The rows hold 15 crystals that contain sulfur. Their density, volume per atom and formation energy are calculated values, obtained with PET-MAD-S 1.6 in UPET. The mean atomic mass is not a calculated result. It follows from the formula. Whether each of these crystals can be made is not shown by such calculations. Some are purely hypothetical.

| crystal | density (g/cm³) | mean atomic mass (u) | volume per atom (Å³) | formation energy (eV/atom) |
|---|---|---|---|---|
| B2CS (R3m) | 3.002 | 16 | 9.09 | -0.20 |
| Cu4BiAs2PS4 (Pm) | 5.349 | 64 | 19.98 | -0.24 |
| Cu5SeS4 (R3m) | 4.904 | 52 | 17.78 | -0.28 |
| Cu3AgSb4S8 (Pm) | 4.992 | 65 | 21.66 | -0.32 |
| Sn2Pb2TeSeS2 (Pm) | 6.499 | 115 | 29.46 | -0.50 |
| MoGeS4 (Imma) | 4.114 | 49 | 19.97 | -0.51 |
| Zn3Se2S (P-3m1) | 5.976 | 64 | 17.88 | -0.59 |
| MoTeS (F-43m) | 6.292 | 85 | 22.49 | -0.65 |
| Cd2TeS (P-4m2) | 5.314 | 96 | 30.04 | -0.67 |
| Zn4Cd8Te4SeS7 (P1) | 5.149 | 82 | 26.53 | -0.74 |
| Zn4Se3S (P-43m) | 5.021 | 66 | 21.93 | -0.90 |
| MgZnCd2TeS3 (Pm) | 4.395 | 67 | 25.42 | -0.97 |
| TaNb3S8 (Cmmm) | 4.877 | 60 | 20.32 | -1.07 |
| Mg5Cd3S8 (P-4) | 3.143 | 45 | 23.62 | -1.36 |
| KY2CuS4 (Cmcm) | 3.716 | 51 | 22.83 | -1.97 |

Volume per atom and mean atomic mass go together, as a rule. A larger volume per atom mostly comes with a higher mean atomic mass. Mg5Cd3S8 breaks the tendency. With 23.62 Å³, its volume per atom is larger than the 19.98 Å³ of Cu4BiAs2PS4. Its mean atomic mass of 45 u is lower than the 64 u of Cu4BiAs2PS4.

Cd2TeS has the largest volume per atom in the table, 30.04 Å³. B2CS has the smallest volume per atom, 9.09 Å³. The 5 crystals that contain tellurium have a mean volume per atom of 26.79 Å³. The others average 19.51 Å³.